## Point defects in crystals that contain tin: calculated outward shift of the neighbours and maximum shift of a host atom

Listed are 7 point defects in crystals that contain tin with their outward shift of the neighbours and maximum shift of a host atom, as calculated by PBEsol in GPAW.

```
crystal    crystal structure                                                   defect  mean outward shift of neighbours (Å)  max. shift of a host atom (Å)
CdSnAs2                I-42d                      Cd-on-As antisite, cell of 32 atoms                                 0.167                            0.4
Si4Sn                     Cm               Si vacancy (site 7 of 8), cell of 29 atoms                                -0.475                            2.0
YAuSn           half-Heusler                             Au vacancy, cell of 23 atoms                                -0.115                            0.2
Cs2SnI5Br               I4mm                             Sn vacancy, cell of 35 atoms                                -0.007                            1.8
Si3SnPbC3                  –  Si-on-C antisite (site 2 of 3), sheet, cell of 32 atoms                                 0.321                            0.4
CdSnPbTe3               P3m1     Te vacancy (next to 3 Pb and 3 Sn), cell of 23 atoms                                -0.116                            0.3
FeRu2Sn              Heusler                      Sn-on-Ru antisite, cell of 32 atoms                                 0.102                            0.1
```

Within this set, the outward shift of the neighbours cannot be inferred from the maximum shift of a host atom, as no clear relation between them is seen. Of the crystals listed, the Si vacancy in Si4Sn has the largest maximum shift of a host atom, at 2.0 Å, and the Sn-on-Ru antisite in FeRu2Sn the smallest, at 0.1 Å.